**Calculated band gap on the k-point mesh, volume per atom, maximum atomic spin moment and formation energy for crystals of four elements**

We calculate the band gap on the k-point mesh, volume per atom, maximum atomic spin moment and formation energy of 7 crystals of four elements with PBE+U, running VASP 6.6.1, and collect the results in this table. Gaps under 0.1 eV are given as zero. Some of these crystals exist only on paper, and the calculations do not show whether all of them can be made.

| crystal | gap on the k-point mesh (eV) | volume per atom (Å³) | max. spin moment of an atom (μB) | formation energy (eV/atom) |
|---|---|---|---|---|
| Li3Ni4SnO8 (P-1) | 0.22 | 9.51 | 1.8 | -1.67 |
| NiRhPb3O6 (R-3c) | 0.00 | 14.52 | 1.8 | -1.26 |
| CrInTl2F6 (Fm-3m) | 2.30 | 18.69 | 3.0 | -2.44 |
| Ba2GdInTl10 (Immm) | 0.00 | 32.39 | 7.0 | -0.20 |
| MnCo2MoO8 (C2/m) | 0.15 | 12.32 | 3.0 | -1.55 |
| MnAlCu2O5 (P6_3/mmc) | 0.00 | 10.85 | 4.1 | -1.80 |
| ZnCrFeO4 (Imma) | 2.23 | 10.98 | 4.3 | -2.01 |

Ba2GdInTl10 has the highest formation energy in the table, at -0.20 eV/atom, and CrInTl2F6 has the lowest, at -2.44 eV/atom. In most cases, a crystal whose band gap on the k-point mesh is larger has a lower formation energy. MnCo2MoO8 breaks the pattern relative to MnAlCu2O5. Its band gap on the k-point mesh is larger (0.15 eV against 0.00 eV), while its formation energy is higher (-1.55 eV/atom against -1.80 eV/atom).